# Volume per atom and density of states near the Fermi level for a set of crystals that contain nitrogen

Calculated values of volume per atom and density of states near the Fermi level are reported here for 8 crystals that contain nitrogen. All calculations used PBE as implemented in Quantum ESPRESSO. PBE usually gives volumes slightly larger than measured, and so densities slightly too low.

```
crystal   structure  volume per atom (Å³)  DOS within 0.2 eV of the Fermi level (states/eV per atom)
Hf2SeN         Pmm2                 16.00                                                      0.481
Zr2Hf3N5       C2/m                 11.88                                                      0.331
TiMoN2         R-3m                  9.83                                                      0.556
Ga4AsN3        Pmm2                 14.14                                                      0.086
AlMoN2        P-3m1                  9.34                                                      0.291
AlGaSbN        Pmm2                 18.94                                                      0.316
Ga2AsN         P3m1                 17.34                                                      0.132
KCuPbN2       P-4m2                 20.17                                                      0.794
```

The volume per atom ranges from 9.34 Å³ for AlMoN2 to 20.17 Å³ for KCuPbN2. Volume per atom and density of states near the Fermi level show no consistent connection in these data.